Distance to the site's neighbours and change in volume per atom of point defects in crystals that contain selenium, computed values

All distance to the site's neighbours and change in volume per atom values for the 13 point defects in crystals that contain selenium below were calculated in VASP 6.6.1 at the PBE+D3(BJ) level.

| crystal | crystal structure | defect | mean distance to neighbours (Å) | change in volume (%) |
|---|---|---|---|---|
| Bi3SbTe4Se2 | R3m | Mn-doped, cell of 30 atoms | 2.84 | −2.49 |
| WMo3Se4S4 | P3m1 | 25% P | 2.40 | −1.95 |
| ZrHf2SeS5 | P3m1 | 12.5% V | 2.49 | −1.66 |
| Al2SeS | P-6m2 | P-doped, −2.25% biaxial strain in the (0001) plane, cell of 32 atoms | 2.32 | −1.36 |
| NbWSeS3 | Pmm2 | 16.7% P | 2.44 | −0.68 |
| Bi6TeSe5 | P3m1 | S-doped, cell of 36 atoms | 2.76 | −0.42 |
| Pt2TeSeS2 | Pm | Br-doped, cell of 24 atoms | 2.67 | 0.16 |
| Se | P3_121 | 5.56% Br | 2.72 | 0.53 |
| Hf2TiSe6 | C2/m | 25% In | 2.74 | 0.88 |
| ZrSn3Se4S4 | P3m1 | Bi-doped, cell of 36 atoms | 3.03 | 1.69 |
| Bi5SbTe5Se4 | P3m1 | 8.33% I | 3.20 | 1.85 |
| ZrTiSe4 | P2/m | 6.25% Bi, −1.5% biaxial strain in the (100) plane | 3.00 | 1.90 |
| GaIn3Se2S2 | P3m1 | 25% I | 3.09 | 2.37 |

The distance to the site's neighbours and the change in volume per atom tend to rise together: where the distance to the site's neighbours is larger, the change in volume per atom is mostly larger too. Mn-doped Bi3SbTe4Se2 and NbWSeS3 with 16.7% P go against this: Mn-doped Bi3SbTe4Se2 has the larger distance to the site's neighbours of the two (2.84 Å against 2.44 Å), yet its change in volume per atom is smaller (−2.49 % against −0.68 %). The change in volume per atom ranges from −2.49 % for Mn-doped Bi3SbTe4Se2 up to 2.37 % for GaIn3Se2S2 with 25% I.